## Longitudinal speed of sound and Debye temperature in crystals of three elements

Here we collect the longitudinal speed of sound and Debye temperature of 11 crystals of three elements. The values come from calculations with SevenNet-l3i5, run in SevenNet.

```
crystal   structure  longitudinal speed of sound (km/s)  elastic Debye temperature (K)
AlIn3Bi4      P-43m                                 2.6                          115.8
InAgO        P4/mmm                                 2.9                          162.6
La2In8Co     P4/mmm                                 3.3                          177.1
BaPbF4         R-3m                                 3.9                          247.4
Hf5MnAs4       C2/m                                 4.1                          258.5
NiPtAs4      P2_1/c                                 4.6                          287.1
Li2Sn2O5       Ccc2                                 4.3                          296.4
CoPdSi2        Pmmn                                 4.5                          315.2
Mo3As2P         R32                                 5.5                          359.9
Zn2CuO3      I4/mmm                                 6.0                          424.8
Ta3NbC4        Cmmm                                 6.5                          525.3
```

The Debye temperature tends to follow the longitudinal speed of sound. When the longitudinal speed of sound is higher, the Debye temperature is mostly higher. NiPtAs4 and Li2Sn2O5 break the pattern. The longitudinal speed of sound is 4.6 km/s for NiPtAs4 and 4.3 km/s for Li2Sn2O5. The Debye temperature is 287.1 K for NiPtAs4 and 296.4 K for Li2Sn2O5, so that of NiPtAs4 is lower.